Each row gives gap between filled and empty levels and maximum atomic spin moment for one of 9 lead-doped crystals. The values come from HSE06 calculations in VASP. The crystal structures were relaxed beforehand with PBEsol.

| crystal | crystal structure | defect | gap between filled and empty levels (eV) | max. spin moment of an atom (μB) |
|---|---|---|---|---|
| NiO | R-3m | Pb-doped, cell of 28 atoms | 3.10 | 1.66 |
| YAl5N6 | P3m1 | Pb-doped, cell of 36 atoms | 1.04 | 0.20 |
| AlN | R3m | Pb-doped, +2.25% biaxial strain in the (111) plane, cell of 32 atoms | 0.86 | 0.16 |
| LaAlO3 | R-3c | Pb-doped, cell of 40 atoms | 0.83 | 0.25 |
| Na3CaYSe4 | P-43m | Pb-doped, cell of 36 atoms | 0.80 | 0.12 |
| GaS | – | Pb-doped, sheet, cell of 36 atoms | 0.73 | 0.18 |
| AlP | wurtzite | Pb-doped, cell of 36 atoms | 0.21 | 0.13 |
| KInTe2 | I4/mcm | Pb-doped, cell of 32 atoms | 0.20 | 0.11 |
| AlGaPN | P3m1 | Pb-doped, cell of 32 atoms | 0.20 | 0.13 |

Crystals with a larger gap between filled and empty levels mostly have a larger maximum atomic spin moment as well. The tendency does not hold for Pb-doped Na3CaYSe4 and Pb-doped AlP. Here Pb-doped Na3CaYSe4 has the larger gap between filled and empty levels, 0.80 eV against 0.21 eV, but a smaller maximum atomic spin moment, 0.12 μB against 0.13 μB.